## Results for crystals of space group Imm2: volume per atom and shear modulus

Here we collect 9 crystals of space group Imm2 and their volume per atom and shear modulus. Every value was calculated with PET-OMAD-S, using UPET.

| crystal | volume per atom (Å³) | shear modulus (GPa) |
|---|---|---|
| Re3WB8 | 9.066 | 247.74 |
| TaNbC2 | 11.319 | 118.32 |
| YSc3InN5 | 12.066 | 123.73 |
| Ti3VCN | 12.154 | 101.90 |
| In2BAsP2 | 20.754 | 41.85 |
| TiSnAs2Te2 | 22.765 | 14.51 |
| AlGa2In2As5 | 24.883 | 29.58 |
| SiGe3Sn2 | 26.012 | 28.73 |
| In5Sb3As2 | 31.919 | 21.94 |

Of all crystals in the table, Re3WB8 has the highest shear modulus (247.74 GPa) and TiSnAs2Te2 the lowest shear modulus (14.51 GPa). On the whole, the shear modulus and the volume per atom move in opposite directions: a higher shear modulus tends to come with a smaller volume per atom. SiGe3Sn2 and TiSnAs2Te2 do not follow this. The shear modulus of SiGe3Sn2 is higher (28.73 GPa versus 14.51 GPa), but its volume per atom of 26.012 Å³ is larger than the 22.765 Å³ of TiSnAs2Te2. Looking at the 4 crystals that contain arsenic, their shear modulus averages 26.97 GPa. The other crystals average 124.08 GPa.